For 7 point defects in crystals that contain sodium, density of states near the Fermi level and defect formation energy were calculated with PBEsol, using SIESTA 5.4.2. The table gives the results.

```
crystal      crystal structure                                                                  defect  DOS within 0.4 eV of the Fermi level (states/eV per atom)  defect formation energy (eV)
NaAlSi                  P4/nmm  Si vacancy, +0.75% biaxial strain in the (001) plane, cell of 23 atoms                                                       0.20                         1.239
NaZn13                   Fm-3c                             Zn vacancy (12-fold site), cell of 27 atoms                                                       0.23                         1.188
Na2Au                   I4/mcm                                            Na vacancy, cell of 23 atoms                                                       0.30                         1.023
Na3In2Ag                 Fd-3m                                            In vacancy, cell of 23 atoms                                                       0.38                         1.154
Na4AuPd3Pb4               C222                                            Na vacancy, cell of 23 atoms                                                       0.38                         0.888
NaFeAs                  P4/nmm                                            Na vacancy, cell of 23 atoms                                                       0.65                         1.043
KBaNa4                   P-6m2                                      Na-on-K antisite, cell of 36 atoms                                                       0.70                         0.150
```

The Si vacancy in NaAlSi has the highest defect formation energy in the table, 1.239 eV. The Na-on-K antisite in KBaNa4 has the lowest, 0.150 eV. Crystals with a higher density of states near the Fermi level mostly have a lower defect formation energy. Against the trend, the In vacancy in Na3In2Ag has a higher density of states near the Fermi level than the Na vacancy in Na2Au, 0.38 states/eV per atom against 0.30 states/eV per atom, and a defect formation energy that is higher, 1.154 eV against 1.023 eV. Neutral defects only. Exchanged atoms come from or go to the pure elements.